Lattice parameters a of crystals of space group Fm-3m that contain selenium

This section reports the lattice parameters a of 9 crystals of space group Fm-3m that contain selenium. The values were computed at the MACE-MPA-0 level using MACE. The mean atomic mass is not a calculated result. It follows directly from the chemical formula.

```
crystal       a (Å)  mean atomic mass (u)
Ba2TaBiSe6  10.8117                 113.8
Ba2ScNbSe6  10.4005                  88.6
Ba2AlOsSe6  10.1247                  96.6
Sr2CrFeSe6   9.8748                  75.7
La2TiCuSe6   9.8446                  86.3
La2ScFeSe6   9.8334                  85.2
La2AlFeSe6   9.7601                  83.4
La2TiFeSe6   9.7219                  85.5
WSeO6        7.4377                  44.9
```

A higher mean atomic mass usually goes together with a larger lattice parameter a in this table. La2TiFeSe6 and Sr2CrFeSe6 run against this tendency. La2TiFeSe6 has the higher mean atomic mass (85.5 u against 75.7 u), yet its lattice parameter a is smaller (9.7219 Å against 9.8748 Å).